Each row of the table is one of 9 point defects in crystals that contain tantalum, with its substitution energy, change in volume per atom and density of states near the Fermi level as obtained from PBEsol calculations in the unnamed plane-wave code.

<table>
<tr><th>crystal</th><th>crystal structure</th><th>defect</th><th>substitution energy (eV)</th><th>change in volume (%)</th><th>DOS within 0.4 eV of the Fermi level (states/eV per atom)</th></tr>
<tr><td>Ta2CN</td><td>Cmc2_1</td><td>O-doped, cell of 32 atoms</td><td>-1.67</td><td>0.068</td><td>0.47</td></tr>
<tr><td>TaB2</td><td>P6/mmm</td><td>Ti-doped, cell of 24 atoms</td><td>-1.54</td><td>-0.885</td><td>0.30</td></tr>
<tr><td>TaNb3Al12</td><td>P2/m</td><td>Ga-doped, cell of 32 atoms</td><td>0.00</td><td>-0.025</td><td>0.17</td></tr>
<tr><td>Ta2Nb4C3</td><td>Cm</td><td>W-doped, cell of 27 atoms</td><td>0.48</td><td>-0.706</td><td>0.41</td></tr>
<tr><td>Ta2GaC</td><td>P6_3/mmc</td><td>Zn-doped, cell of 32 atoms</td><td>0.48</td><td>0.055</td><td>0.35</td></tr>
<tr><td>TaC</td><td>rock salt</td><td>Cr-doped, cell of 32 atoms</td><td>1.99</td><td>-1.075</td><td>0.35</td></tr>
<tr><td>Ta5Si3</td><td>I4/mcm</td><td>In-doped, cell of 32 atoms</td><td>2.05</td><td>1.594</td><td>0.34</td></tr>
<tr><td>TaSi4C5</td><td>P3m1</td><td>Bi-doped, cell of 40 atoms</td><td>3.99</td><td>1.738</td><td>0.18</td></tr>
<tr><td>Ta</td><td>bcc</td><td>Ba-doped, cell of 32 atoms</td><td>4.12</td><td>1.710</td><td>1.23</td></tr>
</table>

Knowing the substitution energy of a crystal in this set says little about its density of states near the Fermi level. The energies listed are those of neutral defects, with atoms added or removed by exchange with the pure elements.